### Density and formation energy across crystals of three elements

Calculated density and formation energy for 8 crystals of three elements. Method: PET-OMAD-S. Code: UPET.

| crystal | density (g/cm³) | formation energy (eV/atom) |
|---|---|---|
| Zr4CN3 (P4/mmm) | 7.236 | -1.74 |
| In3AsN2 (I-4m2) | 6.473 | 0.07 |
| AlAuSe2 (I-42d) | 6.638 | -0.42 |
| Zr3HfSi4 (Pmmn) | 6.680 | -0.62 |
| AlIn4P5 (Imm2) | 4.381 | -0.27 |
| RbIn3Se2 (P6/mmm) | 5.673 | -0.33 |
| NaCu4Sb2 (R-3m) | 6.674 | -0.08 |
| Si4Ge3Sn (Pm) | 4.125 | 0.06 |

Formation energy and density tend to move in opposite directions here. There are exceptions. Compare In3AsN2 and AlIn4P5. In3AsN2 has the higher formation energy, 0.07 eV/atom against -0.27 eV/atom. But its density is higher, 6.473 g/cm³ against 4.381 g/cm³. Same for NaCu4Sb2 and RbIn3Se2. NaCu4Sb2 has the higher formation energy, -0.08 eV/atom against -0.33 eV/atom. Its density of 6.674 g/cm³ is still higher than the 5.673 g/cm³ of RbIn3Se2. For density, Zr4CN3 is at the top with 7.236 g/cm³ and Si4Ge3Sn at the bottom with 4.125 g/cm³.